For 9 point defects in crystals that contain sulfur, the table lists change in volume per atom and distance to the site's neighbours as calculated at the r2SCAN level in VASP.

| crystal | crystal structure | defect | change in volume (%) | mean distance to neighbours (Å) |
|---|---|---|---|---|
| KCu4S3 | P4/mmm | I-doped, cell of 32 atoms | 4.51 | 2.927 |
| ZrSiS | P4/nmm | As-doped, cell of 24 atoms | 0.52 | 2.703 |
| Mg2ZnCdS4 | R3m | Sb-doped, cell of 32 atoms | 2.59 | 2.643 |
| Mg4CdS5 | R3m | 6.67% I | 4.41 | 2.977 |
| YS | rock salt | 25% Se | 3.45 | 2.793 |
| Zr3HfSi4S4 | I4mm | N-doped, cell of 24 atoms | -2.42 | 2.527 |
| Zn3Cd5Se4S4 | Cm | 10% Ga | -0.33 | 2.395 |
| Cd6TeSeS4 | P3m1 | In-doped, cell of 36 atoms | 1.01 | 2.565 |
| CoSbS | P2_13 | 12.5% Ni | 0.69 | 2.458 |

Crystals with a larger distance to the site's neighbours mostly have a larger change in volume per atom as well. As-doped ZrSiS and In-doped Cd6TeSeS4 go against this: As-doped ZrSiS has the larger distance to the site's neighbours of the two (2.703 Å against 2.565 Å), yet its change in volume per atom is smaller (0.52 % against 1.01 %). The distance to the site's neighbours ranges from 2.395 Å for Zn3Cd5Se4S4 with 10% Ga to 2.977 Å for Mg4CdS5 with 6.67% I.